## Table of maximum gap near the Fermi level and maximum atomic spin moment for point defects in crystals that contain oxygen

This table covers 11 point defects in crystals that contain oxygen. For each crystal it gives maximum gap near the Fermi level and maximum atomic spin moment, as calculated with PW91 in GPAW 26.7.0. The structures used here come from an earlier relaxation with PBEsol.

| crystal | crystal structure | defect | max. gap near the Fermi level (eV) | max. spin moment of an atom (μB) |
|---|---|---|---|---|
| AlGa2InO6 | R3 | Cd-doped, cell of 40 atoms | 2.5 | 0.075 |
| ZrHf3O8 | I-42m | Bi-doped, cell of 24 atoms | 3.1 | 0.157 |
| Na2CO3 | C2/m | 25% B | 3.9 | 0.173 |
| ZnBe3O4 | I-42m | Zn vacancy, +0.5% biaxial strain in the (001) plane, cell of 39 atoms | 4.3 | 0.218 |
| Zn2Sn3O8 | P6_3mc | Zn vacancy (4-fold site), cell of 25 atoms | 1.6 | 0.264 |
| LaYTa2O8 | P2 | Ta interstitial, cell of 25 atoms | 2.4 | 0.362 |
| ZrTi3O8 | Cm | Ti vacancy (site 3 of 3), cell of 35 atoms | 1.4 | 0.400 |
| MgPbO3 | R3c | 25% Ag | 0.8 | 0.439 |
| LiNO3 | R-3c | Co-doped, cell of 40 atoms | 1.3 | 1.915 |
| ZnCr2O4 | spinel | Zn vacancy, cell of 27 atoms | 0.6 | 2.563 |
| KLaO2 | R-3m | Cr-doped, cell of 28 atoms | 2.0 | 2.676 |

At 4.3 eV, the Zn vacancy in ZnBe3O4 has the largest maximum gap near the Fermi level in the table. At the other end stands the Zn vacancy in ZnCr2O4, with 0.6 eV. Crystals with a larger maximum atomic spin moment mostly have a smaller maximum gap near the Fermi level. The rule has exceptions. Compare the Zn vacancy in ZnBe3O4 with Cd-doped AlGa2InO6. The maximum atomic spin moment of the Zn vacancy in ZnBe3O4 is larger: 0.218 μB against 0.075 μB. The maximum gap near the Fermi level of the Zn vacancy in ZnBe3O4 is larger: 4.3 eV against 2.5 eV.